I ran PBE calculations in VASP for 8 crystals of space group Amm2 that contain chlorine, and the table gives the resulting volume per atom, lattice parameter c and density of states near the Fermi level.

| crystal | volume per atom (Å³) | c (Å) | DOS within 0.2 eV of the Fermi level (states/eV per atom) |
|---|---|---|---|
| K2Ta2P3Cl3 | 23.284 | 15.943 | 0.330 |
| Na2Ta2P3Cl3 | 20.824 | 14.860 | 0.390 |
| Sr2Zr2Bi3Cl3 | 33.279 | 14.154 | 0.295 |
| Li2Ta2P3Cl3 | 18.671 | 14.020 | 0.371 |
| Ta2Ag2P3Cl3 | 19.806 | 13.825 | 0.493 |
| Sr2Zr2Sb3Cl3 | 31.552 | 13.782 | 0.230 |
| Ta2Au2P3Cl3 | 19.591 | 13.301 | 0.396 |
| Ta2Cu2P3Cl3 | 18.168 | 12.975 | 0.483 |

At the upper end of the density of states near the Fermi level values is Ta2Ag2P3Cl3 with 0.493 states/eV per atom. At the lower end is Sr2Zr2Sb3Cl3 with 0.230 states/eV per atom. The volume per atom and the density of states near the Fermi level broadly move in opposite directions. Crystals with a larger volume per atom mostly have a lower density of states near the Fermi level.

This does not hold for Ta2Ag2P3Cl3 and Li2Ta2P3Cl3. Although the volume per atom of Ta2Ag2P3Cl3 is larger (19.806 Å³ compared with 18.671 Å³), its density of states near the Fermi level is higher (0.493 states/eV per atom compared with 0.371 states/eV per atom). For Ta2Cu2P3Cl3 0.483 states/eV per atom, Ta2Ag2P3Cl3 0.493 states/eV per atom, Ta2Au2P3Cl3 0.396 states/eV per atom, with one element exchanged down the periodic table, the density of states near the Fermi level is not monotonic.